### Table of maximum atomic spin moment and maximum gap near the Fermi level for point defects in crystals that contain magnesium

This table gathers calculated maximum atomic spin moment and maximum gap near the Fermi level for 19 point defects in crystals that contain magnesium. The calculations were done in SIESTA with PBEsol. The geometries were not relaxed in this step, but earlier with PBE.

| crystal | crystal structure | defect | max. spin moment of an atom (μB) | max. gap near the Fermi level (eV) |
|---|---|---|---|---|
| MgHfSi2O7 | C2 | Ga-doped, cell of 33 atoms | 0.135 | 4.6 |
| MgSiN2 | Pna2_1 | 25% B | 0.216 | 3.7 |
| LiMgH3 | R3c | Li-on-Mg antisite, cell of 70 atoms | 0.088 | 3.7 |
| MgHfTa2O8 | P2 | Ta vacancy (site 1 of 2), cell of 23 atoms | 0.902 | 3.2 |
| MgO | wurtzite | Mg vacancy, cell of 35 atoms | 0.414 | 3.1 |
| Mg2SiGeO6 | Cm | Mg vacancy (6-fold site), cell of 29 atoms | 0.530 | 2.8 |
| Mg2SiSnN4 | I-4 | Ga-doped, cell of 32 atoms | 0.102 | 2.2 |
| Mg2GeSnO6 | R3 | Sb-doped, cell of 40 atoms | 0.227 | 2.1 |
| MgCdS2 | P3m1 | Mg vacancy, cell of 35 atoms | 0.341 | 1.9 |
| MgZnSi2N4 | P2_1 | N vacancy (site 1 of 4), cell of 31 atoms | 0.274 | 1.8 |
| MgZnSe2 | P3m1 | Zn vacancy, cell of 35 atoms | 0.361 | 1.6 |
| MgZn2O3 | Cmc2_1 | Mg vacancy, cell of 23 atoms | 0.407 | 1.5 |
| MgV2O6 | C2/m | V vacancy, cell of 26 atoms | 0.976 | 1.5 |
| Mg2Zn3O5 | C2/m | N-doped, cell of 30 atoms | 0.329 | 1.5 |
| Mg3MnTe4 | P-4m2 | Cu-doped, cell of 32 atoms | 4.481 | 1.2 |
| MgZnO2 | P3m1 | 4.17% N | 0.499 | 1.1 |
| MgMnTe2 | P-4m2 | Fe-doped, cell of 32 atoms | 4.325 | 1.0 |
| MgCdSn2O6 | R3 | Cu-doped, cell of 40 atoms | 0.588 | 0.5 |
| CaMgC4 | Cm | C vacancy (site 4 of 4), cell of 23 atoms | 1.323 | 0.4 |

Of the crystals in the table, Cu-doped Mg3MnTe4 has the largest maximum atomic spin moment, at 4.481 μB, and the Li-on-Mg antisite in LiMgH3 has the smallest maximum atomic spin moment, at 0.088 μB. The maximum atomic spin moment and the maximum gap near the Fermi level mostly move in opposite directions here. Not every pair fits. The Ta vacancy in MgHfTa2O8 has a maximum atomic spin moment of 0.902 μB and N-doped Mg2Zn3O5 one of 0.329 μB, so the maximum atomic spin moment of the Ta vacancy in MgHfTa2O8 is larger, but the maximum gap near the Fermi level of the Ta vacancy in MgHfTa2O8 is larger: 3.2 eV, compared with 1.5 eV for N-doped Mg2Zn3O5.